We computed lattice parameter b and lattice parameter a with PBE in the unnamed plane-wave code for 6 crystals of space group P1 that contain carbon, and the table gives the results.

| crystal | b (Å) | a (Å) |
|---|---|---|
| Si3GeSn2C4 | 5.8707 | 4.8905 |
| Ta5NbC2N | 5.3803 | 4.9448 |
| Ta5NbCN2 | 5.3404 | 4.9512 |
| Si2GeSn3C4 | 6.0013 | 5.0145 |
| ZrHfCN | 6.3915 | 6.3807 |
| Si14Ge4SnC | 6.6708 | 6.6649 |

Looking at the lattice parameter a, Si14Ge4SnC sits at the top with 6.6649 Å, while Si3GeSn2C4 is at the bottom with 4.8905 Å. As a rule, crystals with a larger lattice parameter a here also have a larger lattice parameter b, though not every pair follows it. Look at Ta5NbCN2 and Si3GeSn2C4 to see that the rule is not strict: Ta5NbCN2 has a larger lattice parameter a (4.9512 Å against 4.8905 Å), but a smaller lattice parameter b (5.3404 Å against 5.8707 Å).